### Calculated band gap, effective electron mass and effective hole mass in crystals of three elements

Here 12 crystals of three elements are listed with band gap, effective electron mass and effective hole mass. These values were calculated in GPAW 26.7.0 with GLLB-SC. Relaxation of the structures was done separately, with PBE. The mean atomic mass is taken from the formula, not from the calculations.

```
crystal    structure  mean atomic mass (u)  band gap (eV)  electron mass (mₑ)  hole mass (mₑ)
BaClF         P4/nmm                  63.9           9.57               0.578           1.804
SrHBr         P4/nmm                  56.2           6.94               0.547           0.915
SnPbCl4         R-3m                  78.0           5.08               0.563           1.923
Ba3SrO4        Pm-3m                  70.5           4.89               0.542           1.066
BaTiO3           R3m                  46.6           4.65               1.600           1.928
RbYS2           R-3m                  59.6           4.60               0.623           0.705
GaAlN2           R3m                  31.2           4.10               0.236           0.481
Ta3NbO10        Pmm2                  56.8           3.95               0.756           2.095
Sc2AlN3        P-3m1                  26.5           1.83               0.390           0.526
Sc2GeS4        I-4m2                  41.5           0.99               0.495           0.182
Ti3PtS8         R-3m                  49.6           0.59               0.414           0.393
Si21Ge2Sn       Cmm2                  35.6           0.55               0.214           0.268
```

The band gap is largest for BaClF (9.57 eV). It is smallest for Si21Ge2Sn (0.55 eV). The table shows a tendency. As the mean atomic mass grows, the band gap mostly grows as well. Compare Ti3PtS8 with GaAlN2. The mean atomic mass of Ti3PtS8 is higher: 49.6 u against 31.2 u. The band gap of Ti3PtS8 is smaller: 0.59 eV against 4.10 eV.